# Volume per atom, density of states near the Fermi level and density in crystals that contain nitrogen, calculated values

Calculated data: volume per atom, density of states near the Fermi level and density of 8 crystals that contain nitrogen. Method: r2SCAN. Program: VASP 6.6.1. The mean atomic mass is given for reference. It follows directly from the formula.

\begin{tabular}{lrrrrr}
\hline
crystal & structure & volume per atom (Å³) & DOS within 0.2 eV of the Fermi level (states/eV per atom) & mean atomic mass (u) & density (g/cm³) \\
\hline
HfMo2N3 & P-3m1 & 10.6 & 0.5 & 69 & 10.78 \\
TaNb2CN2 & Cm & 11.2 & 0.5 & 68 & 10.06 \\
ZrNbN2 & P4/mmm & 11.4 & 0.4 & 53 & 7.74 \\
Zr2TaN3 & I4/mmm & 11.6 & 0.4 & 68 & 9.70 \\
Hf3N2 & R-3m & 13.7 & 0.3 & 113 & 13.61 \\
Ga3PN2 & P3m1 & 14.1 & 0.1 & 45 & 5.26 \\
Ba2VBiN4 & P4mm & 18.0 & 0.2 & 74 & 6.79 \\
GaInSbN & Pmc2\_1 & 21.3 & 0.1 & 80 & 6.25 \\
\hline
\end{tabular}

The density of states near the Fermi level mostly runs against the volume per atom. A larger volume per atom tends to mean a lower density of states near the Fermi level. Compare Ba2VBiN4 with Ga3PN2. Ba2VBiN4 has the larger volume per atom (18.0 Å³ against 14.1 Å³), but its density of states near the Fermi level is higher (0.2 states/eV per atom against 0.1 states/eV per atom).

These calculations do not show whether all of these crystals can be made. Some exist only on paper.